Calculated volume per atom and Fermi velocity for crystals that contain carbon

The volume per atom and Fermi velocity of 21 crystals that contain carbon were computed in ABINIT at the PBEsol level and are listed here.

| crystal | volume per atom (Å³) | mean Fermi velocity (×10⁵ m/s) |
|---|---|---|
| RuWC2 (P3m1) | 12.07 | 3.00 |
| Nb2SiC (P-6m2) | 13.62 | 3.14 |
| NbSiC2 (R3m) | 12.14 | 3.38 |
| Ta2CN (P3m1) | 13.26 | 3.66 |
| TaSiC2 (R3m) | 12.15 | 3.71 |
| TaSiSnC (Pmm2) | 16.53 | 3.86 |
| MoC (P6_3/mmc) | 11.78 | 4.00 |
| ZrVCN (R3m) | 10.39 | 4.11 |
| Ti2CN (P-6m2) | 11.32 | 4.53 |
| VC (rock salt) | 8.77 | 4.77 |
| W2SiC (P-6m2) | 12.42 | 4.88 |
| MoC (WC type) | 10.18 | 5.77 |
| TaC (P6_3/mmc) | 12.90 | 6.40 |
| TiNbC2 (P4/mmm) | 10.51 | 6.42 |
| TiTaC2 (R-3m) | 10.47 | 6.77 |
| TaC (zinc blende) | 13.77 | 7.02 |
| SnC (WC type) | 14.29 | 8.00 |
| SnGeSiC (Pmm2) | 17.82 | 8.27 |
| HfTaCN (P4/mmm) | 11.17 | 9.09 |
| SiGePbC (R3m) | 17.82 | 9.16 |
| SiC (WC type) | 8.96 | 10.73 |

At 10.73 ×10⁵ m/s, the Fermi velocity of SiC is the highest in the set, and at 3.00 ×10⁵ m/s, that of RuWC2 is the lowest. Across the table, the volume per atom says little about the Fermi velocity. Nb2SiC and TaC (zinc blende) match closely in volume per atom (13.62 Å³, 13.77 Å³) yet not in Fermi velocity (3.14 ×10⁵ m/s, 7.02 ×10⁵ m/s).